### Table of substitution energy and distance to the site's neighbours for silicon-doped crystals

The table below lists the substitution energy and distance to the site's neighbours of 8 silicon-doped crystals, all calculated with PET-OMat-S+D3(BJ) in UPET.

```
crystal,crystal structure,defect,substitution energy (eV),mean distance to neighbours (Å)
Ga6SbAs5,R3,"Si-doped, cell of 24 atoms",1.133,2.43
B2SbAs,R3m,"Si-doped, cell of 28 atoms",-0.863,2.03
Ga2TeSe,P-6m2,"Si-doped, cell of 32 atoms",0.942,2.54
BiSbBr6,R3,"Si-doped, cell of 32 atoms",1.256,2.44
Sb2TeSe2,R3m,"Si-doped, cell of 35 atoms",1.816,2.82
C,–,"Si-doped, sheet, cell of 32 atoms",4.203,1.72
In4As3P,P-43m,"Si-doped, cell of 32 atoms",1.306,2.57
BP,wurtzite,"Si-doped, cell of 36 atoms",1.600,2.00
```

Of all the crystals here, Si-doped C has the highest substitution energy (4.203 eV), while Si-doped B2SbAs has the lowest (-0.863 eV). For this set of crystals, the substitution energy neither rises nor falls in any recognisable way with the distance to the site's neighbours. A mean substitution energy of 0.525 eV is found for the 3 crystals that contain arsenic, against 1.963 eV for all the others.

Each defect is neutral, and its energy is given relative to atoms exchanged with the pure elements.